## Computed change in volume per atom and substitution energy for tin-doped crystals

This table brings together 10 tin-doped crystals and reports their change in volume per atom and substitution energy, which we compute with PET-MAD-S 1.6 in UPET.

```
crystal	crystal structure	defect	change in volume (%)	substitution energy (eV)
AlGaAsN	R3m	Sn-doped, cell of 28 atoms	3.83	1.49
KTiPBr2	P-6m2	Sn-doped, cell of 35 atoms	3.01	1.23
LaCuSi	P6_3/mmc	Sn-doped, cell of 24 atoms	2.05	0.24
TiTaAl4	Imma	Sn-doped, cell of 24 atoms	2.03	1.24
AlCo2Si2	P-3m1	Sn-doped, cell of 45 atoms	1.84	1.65
Ti4AlGa3	Pmmm	Sn-doped, cell of 32 atoms	1.74	0.63
Al6Re	Cmcm	Sn-doped, cell of 28 atoms	1.66	1.00
GaInN2	Cm	Sn-doped, cell of 36 atoms	1.57	0.96
Al2GaN3	P6_3mc	Sn-doped, cell of 48 atoms	1.29	1.74
SiGe2Pb	R3m	Sn-doped, cell of 28 atoms	-0.83	-0.56
```

Of all entries, Sn-doped Al2GaN3 shows the highest substitution energy (1.74 eV), while Sn-doped SiGe2Pb shows the lowest (-0.56 eV). The change in volume per atom and the substitution energy show no clear relation in this table.

For Sn-doped LaCuSi the change in volume per atom is 2.05 % and for Sn-doped TiTaAl4 it is 2.03 %, almost the same, but the substitution energy reaches 0.24 eV and 1.24 eV respectively. The 6 crystals that contain aluminium have a mean substitution energy of 1.29 eV, the others one of 0.47 eV.